The table below lists the substitution energy and distance to the site's neighbours of 12 arsenic-doped crystals, all calculated with SevenNet-0+D3(BJ) in SevenNet 0.13.0.

| crystal | crystal structure | defect | substitution energy (eV) | mean distance to neighbours (Å) |
|---|---|---|---|---|
| Ga2SeS | P3m1 | As-doped, cell of 32 atoms | 1.213 | 2.391 |
| Mo4TeSe4S3 | Pm | As-doped, cell of 24 atoms | 0.884 | 2.544 |
| Sb4Te5Se | R3m | As-doped, cell of 40 atoms | 0.657 | 2.823 |
| WTeSe | P6_3mc | As-doped, cell of 24 atoms | 0.811 | 2.551 |
| WMoTe2S2 | P3m1 | As-doped, cell of 36 atoms | 0.016 | 2.541 |
| WSeS | P3m1 | As-doped, cell of 36 atoms | 0.883 | 2.540 |
| W3MoSe3S5 | P3m1 | As-doped, cell of 36 atoms | 0.913 | 2.536 |
| IrS2 | Pnma | As-doped, cell of 48 atoms | 0.186 | 2.413 |
| Y2O3 | P-3m1 | As-doped, +1% biaxial strain in the (0001) plane, cell of 30 atoms | 5.996 | 2.753 |
| Te | C2 | As-doped, +1.5% biaxial strain in the (11-20) plane, cell of 24 atoms | 0.198 | 2.976 |
| GaInTeSe | P3m1 | As-doped, cell of 32 atoms | 0.561 | 2.446 |
| HfO2 | CdI2 type | As-doped, cell of 27 atoms | 5.839 | 2.640 |

Comparing the distance to the site's neighbours with the substitution energy row by row, no consistent pattern shows up. As-doped Te has the largest distance to the site's neighbours in the table at 2.976 Å, while As-doped Ga2SeS has the smallest at 2.391 Å. The mean distance to the site's neighbours is 2.494 Å over the 6 crystals that contain sulfur and 2.698 Å over the others. The defects are neutral, and their energies refer to atoms exchanged with the pure elements.